Densities of crystals that contain nitrogen

Values of densities for 10 crystals that contain nitrogen. They were calculated in VASP with PBE. The column for mean atomic mass is not computed. It is taken from the chemical formula.

| crystal | mean atomic mass (u) | density (g/cm³) |
|---|---|---|
| C7N (Fm-3m) | 12.3 | 2.7 |
| Li3ZrN2 (Cmmm) | 23.3 | 4.2 |
| ScAl3N3 (P-3m1) | 24.0 | 2.0 |
| Si4N (I-43m) | 25.3 | 2.8 |
| ZrAl5N6 (P-3m1) | 25.8 | 4.7 |
| VN (I4mm) | 32.5 | 6.1 |
| MgGe2N3 (P3m1) | 35.3 | 4.6 |
| Y2AlN3 (P2/c) | 41.1 | 5.4 |
| ZnSn2N2 (Cmmm) | 66.2 | 4.5 |
| Nb5N (P-6m2) | 79.8 | 6.3 |

A higher mean atomic mass mostly goes with a higher density in this table. Compare ZnSn2N2 with VN. ZnSn2N2 has the higher mean atomic mass (66.2 u against 32.5 u), but its density is lower (4.5 g/cm³ against 6.1 g/cm³). Density is mean atomic mass over volume per atom. ZnSn2N2 has the heavier atoms, but its volume per atom of 24.7 Å³ exceeds the 8.8 Å³ of VN by enough to make it less dense. Similar mean atomic mass does not mean similar density here. Si4N and ZrAl5N6 have 25.3 u and 25.8 u, but 2.8 g/cm³ and 4.7 g/cm³.